### Mean nearest-neighbour distance and minimum direct gap for films that contain indium

The values in the table are not measured but calculated: mean nearest-neighbour distance and minimum direct gap for 13 films that contain indium, obtained with r2SCAN in the unnamed plane-wave code.

| crystal | crystal structure | film | mean nearest-neighbour distance (Å) | minimum direct gap (eV) |
|---|---|---|---|---|
| ZnAlInO4(11-20) | R3m | 8.2 Å | 1.902 | 2.306 |
| InP(110) | zinc blende | 4.2 Å | 2.486 | 2.208 |
| Al2In3As5(11-20) | R3m | 4.2 Å | 2.491 | 2.198 |
| In2PN(11-20) | P3m1 | 3.9 Å | 2.155 | 1.978 |
| In2O3(0001) | R-3c | 12.3 Å | 2.086 | 1.838 |
| GaInSbAs(11-20) | R3m | 4.4 Å | 2.521 | 1.769 |
| Al2GaInSbAs3(010) | Cm | 8.3 Å | 2.487 | 1.699 |
| Ga2In3As3P2(11-20) | R3m | 8.2 Å | 2.467 | 1.503 |
| Ga2InP3(10-10) | P6_3mc | 10.2 Å | 2.369 | 1.352 |
| AlGaInAs3(10-10) | – | 7 Å, As at the surface | 2.456 | 1.264 |
| In2SbAs(110) | I-42d | 8.9 Å | 2.681 | 1.086 |
| ScIn2Cu3O6(010) | C2/m | 14.8 Å | 1.898 | 0.842 |
| In2S3(11-20) | R-3c | 13.1 Å | 2.534 | 0.838 |

Of the crystals in the table, ZnAlInO4(11-20) has the largest minimum direct gap, 2.306 eV, and In2S3(11-20) the smallest, 0.838 eV. For this set, the minimum direct gap and the mean nearest-neighbour distance appear to be unrelated. With minimum direct gaps of 0.842 eV and 0.838 eV, ScIn2Cu3O6(010) and In2S3(11-20) are close in minimum direct gap, but their mean nearest-neighbour distances (1.898 Å and 2.534 Å) are not.